### Computed values of mean nearest-neighbour distance, surface energy, density of states near the Fermi level and work function for films with (11-20) faces

The table lists the mean nearest-neighbour distance, surface energy, density of states near the Fermi level and work function of 10 films with (11-20) faces, as calculated with LDA in GPAW.

| crystal | crystal structure | film | mean nearest-neighbour distance (Å) | surface energy (J/m²) | DOS within 0.2 eV of the Fermi level (states/eV per atom) | work function (eV) |
|---|---|---|---|---|---|---|
| BaSi2(11-20) | P6/mmm | 6.1 Å | 2.72 | 0.7 | 0.47 | 3.47 |
| SrLaGe4(11-20) | P6/mmm | 8.7 Å | 2.73 | 0.7 | 0.51 | 3.71 |
| NaTiAsCl(11-20) | R3m | 5.2 Å | 2.47 | 0.5 | 0.58 | 3.98 |
| HfTiN2(11-20) | P-6m2 | 9.0 Å | 2.07 | 3.2 | 0.58 | 4.06 |
| TaNbC2(11-20) | R-3m | 7.8 Å | 2.12 | 3.8 | 0.50 | 4.21 |
| ScCoTeSe(11-20) | P3m1 | 7.4 Å | 2.42 | 1.1 | 1.12 | 4.56 |
| ZnGaNiBi(11-20) | P3m1 | 6.1 Å | 2.42 | 0.9 | 0.55 | 4.72 |
| ZnPd(11-20) | R-3m | 4.2 Å | 2.54 | 1.7 | 0.41 | 4.75 |
| MoP(11-20) | WC type | 6.4 Å | 2.38 | 2.8 | 0.75 | 4.80 |
| Co2NiGe2(11-20) | P3m1 | 5.7 Å | 2.32 | 1.9 | 1.08 | 5.08 |

The highest surface energy in the table belongs to TaNbC2(11-20), at 3.8 J/m², and the lowest to NaTiAsCl(11-20), at 0.5 J/m². As a general tendency, the mean nearest-neighbour distance is smaller where the surface energy is higher. An exception is found in ZnPd(11-20) and ZnGaNiBi(11-20): although the surface energy of ZnPd(11-20) is higher (1.7 J/m² against 0.9 J/m²), its mean nearest-neighbour distance is larger than that of ZnGaNiBi(11-20) (2.54 Å against 2.42 Å).